I calculated the maximum zone-centre phonon frequency without LO shift and density of 8 crystals that contain hafnium with PET-OMat-S in UPET 0.3.1. The results are in the table. For completeness: the mean atomic mass is derived from the formula alone.

```
crystal            max. phonon at Γ, no LO shift (cm⁻¹)  mean atomic mass (u)  density (g/cm³)
Ba2HfTe4 (I4/mmm)                                   172                137.65            5.869
HfAlW (P-6m2)                                       217                129.77           12.040
ZrHfAs4 (Pmn2_1)                                    258                 94.90            8.218
ZrHfSi4 (F222)                                      353                 63.68            6.402
Hf2GaSi (Pmn2_1)                                    358                113.70           10.508
HfTiS4 (P-4m2)                                      383                 59.10            5.020
HfFe2PbO6 (R32)                                     654                 59.34            8.183
Hf3WO8 (P2/m)                                       765                 70.61            9.278
```

- There is a tendency for the maximum zone-centre phonon frequency without LO shift to be lower in crystals whose mean atomic mass is higher.
- Compare Hf3WO8 with HfTiS4: mean atomic mass 70.61 u against 59.10 u, maximum zone-centre phonon frequency without LO shift 765 cm⁻¹ against 383 cm⁻¹. The mean atomic mass of Hf3WO8 is higher, and still its maximum zone-centre phonon frequency without LO shift is higher.
- Of the crystals in the table, Hf3WO8 has the highest maximum zone-centre phonon frequency without LO shift, 765 cm⁻¹, and Ba2HfTe4 the lowest maximum zone-centre phonon frequency without LO shift, 172 cm⁻¹.
- With mean atomic masses of 59.10 u and 59.34 u, HfTiS4 and HfFe2PbO6 are close in mean atomic mass, yet their maximum zone-centre phonon frequencies without LO shift of 383 cm⁻¹ and 654 cm⁻¹ are not.